What follows are the calculated lattice parameters a of 10 crystals of space group P4/mmm that contain lead. The method was vdW-DF-cx, and the program was SIESTA. The mean atomic mass is not a computed result. It follows directly from each formula.

| crystal | mean atomic mass (u) | a (Å) |
|---|---|---|
| Pt5SnPb | 185.90 | 4.009 |
| TiTaPb2O6 | 73.92 | 4.000 |
| Li2SnPb | 84.95 | 4.944 |
| Pt5PbSb | 186.34 | 3.959 |
| Ba2SnPbO6 | 69.66 | 6.008 |
| Ba2TiPbO6 | 62.57 | 5.850 |
| TlPt5Pb | 198.14 | 3.985 |
| InPt5Pb | 185.35 | 3.972 |
| TiPbSeO2 | 73.21 | 3.998 |
| Ba2ZrPbO6 | 66.91 | 6.004 |

The mean atomic mass and the lattice parameter a mostly pull in opposite directions. A higher mean atomic mass usually comes with a smaller lattice parameter a. The tendency does not hold for Pt5SnPb and TiPbSeO2. Of the two, Pt5SnPb has the higher mean atomic mass, at 185.90 u compared with 73.21 u. But its lattice parameter a of 4.009 Å is larger than the 3.998 Å of TiPbSeO2. One more pair runs against the pattern, Ba2SnPbO6 and Ba2TiPbO6. Of the two, Ba2SnPbO6 has the higher mean atomic mass, 69.66 u against 62.57 u. Its lattice parameter a is still larger, at 6.008 Å compared with 5.850 Å for Ba2TiPbO6. The lattice parameter a is largest for Ba2SnPbO6 (6.008 Å) and smallest for Pt5PbSb (3.959 Å).